Below are 12 crystals of space group P-6m2 with their volumes per atom. The values come from PBE+D3(BJ) calculations run in VASP. The mean atomic mass is not a calculated result. It follows from the chemical formula.

```
crystal  mean atomic mass (u)  volume per atom (Å³)
BN                       12.4                   8.9
SiO2                     20.0                   9.3
Al2O3                    20.4                  10.3
BP                       20.9                  15.6
CrO2                     28.0                  10.3
P2Se2O                   47.2                  17.1
SrAlSi                   47.6                  24.0
MoS2                     53.4                  17.9
CsTa2S4                  89.0                  21.2
SnSe2                    92.2                  29.5
InSe                     96.9                  29.3
SnSe                     98.8                  36.9
```

At one end of the volume per atom column stands SnSe with 36.9 Å³. At the other end stands BN with 8.9 Å³. As a rule here, the volume per atom is larger in crystals whose mean atomic mass is higher.

Compare CrO2 with BP. With 28.0 u against 20.9 u, CrO2 has the higher mean atomic mass. Its volume per atom, however, is smaller, at 10.3 Å³ against 15.6 Å³. Of the crystals listed, 4 contain selenium. Their mean volume per atom is 28.2 Å³, while the remaining crystals average 14.7 Å³.